This table covers change in volume per atom and distance to the site's neighbours for 13 point defects in crystals that contain carbon. The numbers come from calculations. They were run in UPET with PET-OMat-S.

| crystal | crystal structure | defect | change in volume (%) | mean distance to neighbours (Å) |
|---|---|---|---|---|
| NbW2Mo2C5 | P3m1 | Fe-doped, cell of 40 atoms | −1.1 | 2.1704 |
| Sc4C3 | I-43d | Mn-doped, cell of 28 atoms | −0.5 | 1.8611 |
| Si4GeSnC4 | Cm | N-doped, cell of 30 atoms | −0.4 | 1.9809 |
| GeCS4 | I-4 | Al-doped, cell of 30 atoms | −0.3 | 2.2966 |
| TaNb3C2N2 | Pmm2 | 25% O | 0.0 | 2.2863 |
| Ta2CN | P3m1 | 25% O, −3% biaxial strain in the (0001) plane | 0.9 | 2.1842 |
| MgCO3 | R-3c | 12.5% B | 1.1 | 1.3774 |
| Ti3GeC2 | P6_3/mmc | Zr-doped, cell of 48 atoms | 1.2 | 2.2734 |
| Ta3SiC2 | P6_3/mmc | 25% B | 1.5 | 2.2550 |
| Zr3C2 | R3m | 7.14% Si | 2.3 | 2.5484 |
| WMoC2 | Pmm2 | 12.5% P | 5.0 | 2.3241 |
| CaCd2C3N6 | C2/m | 16.7% O | 6.7 | 1.2233 |
| SnC3O8 | C2 | Al-doped, cell of 24 atoms | 7.1 | 1.8122 |

The top value of the change in volume per atom belongs to Al-doped SnC3O8: 7.1 %. The bottom value belongs to Fe-doped NbW2Mo2C5: −1.1 %. There is no clear trend between the change in volume per atom and the distance to the site's neighbours. High and low values are mixed.